### Computed transverse speed of sound, estimated Vickers hardness, band gap and bulk modulus in crystals that contain gallium

The following 10 crystals that contain gallium are listed with their transverse speed of sound, estimated Vickers hardness, band gap and bulk modulus, as calculated with LDA in the program VASP.

| crystal | transverse speed of sound (km/s) | estimated Vickers hardness (GPa) | band gap (eV) | bulk modulus (GPa) |
|---|---|---|---|---|
| Ga2In2SbAs3 (Amm2) | 2.3 | 4.72 | 0.0 | 61.11 |
| Ga4Sb3As (P-43m) | 2.5 | 5.20 | 0.0 | 59.09 |
| GaAlSb2 (P-4m2) | 2.5 | 4.74 | 0.4 | 56.09 |
| Ga3InAs4 (P-43m) | 2.7 | 5.92 | 0.1 | 70.49 |
| Al2Ga2InAs5 (Imm2) | 2.8 | 5.91 | 0.7 | 71.63 |
| GaIn2P3 (I-4m2) | 2.9 | 5.86 | 0.8 | 76.23 |
| Ga3As2P (Imm2) | 3.1 | 7.41 | 0.9 | 79.52 |
| GaInN2 (Pmn2_1) | 3.4 | 11.87 | 0.6 | 168.50 |
| GaP (zinc blende) | 3.6 | 8.43 | 1.4 | 89.70 |
| GaN (zinc blende) | 4.2 | 16.90 | 1.9 | 202.04 |

The bulk modulus generally follows the transverse speed of sound. A higher transverse speed of sound usually comes with a higher bulk modulus, though not in every case. One counterexample is GaAlSb2, whose transverse speed of sound of 2.5 km/s is higher than that of Ga2In2SbAs3 (2.3 km/s), although its bulk modulus, 56.09 GPa, is lower than the 61.11 GPa of Ga2In2SbAs3. The bulk modulus ranges from 56.09 GPa for GaAlSb2 to 202.04 GPa for GaN. A mean bulk modulus of 68.37 GPa is found for the 5 crystals that contain arsenic, against 118.51 GPa for all other entries.